Calculated heat capacity at 300 K, transverse speed of sound and bulk modulus of crystals of space group Pm-3m

For 9 crystals of space group Pm-3m, heat capacity at 300 K, transverse speed of sound and bulk modulus were calculated with PET-OMAD-S in UPET 0.3.1 and are tabulated below.

| crystal | isobaric heat capacity at 300 K (J/(K·mol of atoms)) | transverse speed of sound (km/s) | bulk modulus (GPa) |
|---|---|---|---|
| Rb4I3Br | 27.06 | 1.21 | 10.44 |
| Y4Se3S | 24.67 | 2.28 | 83.45 |
| Ba3SrS4 | 24.54 | 2.46 | 44.94 |
| SrCa3Se4 | 24.53 | 2.75 | 49.88 |
| Sr3CaF8 | 23.25 | 2.99 | 73.68 |
| Y3ScS4 | 23.06 | 3.06 | 100.95 |
| Sc4AsP3 | 22.79 | 3.80 | 84.49 |
| Zr3TiC4 | 19.18 | 4.79 | 216.25 |
| Hf3TaC4 | 19.00 | 3.58 | 253.71 |

Crystals whose heat capacity at 300 K is higher tend to have a lower transverse speed of sound. This does not hold for Sc4AsP3 and Hf3TaC4. Although Sc4AsP3 has the higher heat capacity at 300 K (22.79 J/(K·mol of atoms) against 19.00 J/(K·mol of atoms)), its transverse speed of sound of 3.80 km/s is higher than the 3.58 km/s of Hf3TaC4. Rb4I3Br shows the highest heat capacity at 300 K here (27.06 J/(K·mol of atoms)), while Hf3TaC4 shows the lowest (19.00 J/(K·mol of atoms)).